We calculated the band gaps of 15 crystals of space group I-4m2 that contain nitrogen with WC. The calculations were run in FLEUR, and the results are collected in the table below. The crystal structures were relaxed beforehand with PBEsol, a different method from the one used for the values here. The mean atomic mass listed here follows from the formula alone and is not an output of the calculations.

```
crystal     band gap (eV)  mean atomic mass (u)
B3AsN2               0.67                    23
Sc2AlN3              2.03                    26
Ti2Mo2CN             0.00                    52
Ga3P2N               0.21                    48
LiTaNbInN4           0.00                    56
YSc2InN4             0.70                    44
AlIn2N3              0.47                    50
In3SbN2              0.00                    82
AlGa2N3              2.39                    35
InB2PN2              0.00                    33
Ta2Mo2CN             0.00                    97
LiTa2InN4            0.00                    67
LiNb2InN4            0.00                    45
Al3P2N               0.83                    26
AlB2PN2              0.87                    18
```

- As a rule, crystals with a higher mean atomic mass have a smaller band gap, though the tendency is not strict.
- One exception is AlIn2N3. Its mean atomic mass is higher than that of InB2PN2 (50 u against 33 u), yet its band gap is larger (0.47 eV against 0.00 eV).
- The 5 crystals that contain aluminium have a mean band gap of 1.32 eV. For the others the mean is 0.16 eV.